All values in the table come from PBEsol calculations in VASP, and they cover the minimum direct gap, ionisation energy and surface energy of 12 films with (110) faces that contain bromine.

```
crystal          crystal structure    film  minimum direct gap (eV)  ionisation energy (eV)  surface energy (J/m²)
CuBr(110)              zinc blende  15.8 Å                      0.9                    5.11                 −0.006
Ti2SnBrN3(110)              P4/mmm   4.3 Å                      0.4                    5.30                  0.041
Cs2SnI4Br2(110)               Imm2  19.8 Å                      0.4                    5.66                  0.057
Cs2PtBr6(110)                Fm-3m   7.5 Å                      1.6                    6.37                  0.104
In2IBr(110)                   Amm2   9.8 Å                      1.4                    4.85                  0.126
Cs3I2Br(110)                P4/mmm   6.3 Å                      3.7                    5.13                  0.128
Ag3IBr2(110)                I4/mmm   5.8 Å                      2.0                    5.51                  0.136
Na3BrCl2(110)               I4/mmm   5.7 Å                      4.8                    6.70                  0.147
TlBr(110)                rock salt  13.9 Å                      2.4                    5.29                  0.163
RbBr(110)                CsCl type  14.4 Å                      3.7                    5.26                  0.170
NaBr(110)                rock salt  12.5 Å                      3.6                    5.98                  0.293
AgBr(110)                rock salt  14.0 Å                      0.7                    5.35                  0.352
```

For these crystals, the surface energy does not follow the ionisation energy in any obvious way. With 5.29 eV for TlBr(110) and 5.35 eV for AgBr(110), the ionisation energy is close, but the surface energy comes out at 0.163 J/m² and 0.352 J/m² respectively.